## Computed ionisation energy and band gap of films that contain germanium

The table below lists 9 films that contain germanium together with their ionisation energy and band gap, all of which were calculated with LDA in CP2K 2026.2. The structures used here were not relaxed with the same method but had been relaxed beforehand with PBEsol.

```
crystal           crystal structure             film  ionisation energy (eV)  band gap (eV)
SiGe2C(11-20)                  P3m1            7.0 Å                    4.53          0.235
Ge5Te4S(010)                     Cm            6.1 Å                    4.93          0.499
Ge4SnTe3Se2(010)                 Cm            4.1 Å                    4.78          0.622
Si2Ge3Sn(100)                 I-4m2  8.1 Å, H-capped                    4.23          0.908
SiGeO4(100)                  Pmn2_1            8.4 Å                    7.16          0.931
PbGeO3(001)                    C2/m           20.1 Å                    5.60          1.093
Si2GeSn(11-20)                 P3m1  8.1 Å, H-capped                    4.70          1.368
TiGeO4(100)                    Cmmm            6.4 Å                    8.09          2.495
SiGeN2O(100)                   P2_1           14.4 Å                    7.19          3.015
```

The two ends of the table in band gap are SiGeN2O(100), with 3.015 eV, and SiGe2C(11-20), with 0.235 eV, the former having the largest band gap and the latter the smallest band gap. Crystals with a higher ionisation energy tend to have a larger band gap as well, although this is a tendency rather than a strict rule. Compare Ge5Te4S(010) with Si2Ge3Sn(100): Ge5Te4S(010) has the higher ionisation energy, 4.93 eV against 4.23 eV, while its band gap of 0.499 eV is smaller than the 0.908 eV of Si2Ge3Sn(100). Although SiGeO4(100) and SiGeN2O(100) hardly differ in ionisation energy (7.16 eV and 7.19 eV), they are clearly apart in band gap, the values being 0.931 eV for SiGeO4(100) and 3.015 eV for SiGeN2O(100). If we separate out the 4 crystals that contain oxygen, their mean band gap is 1.884 eV, while the others average 0.726 eV.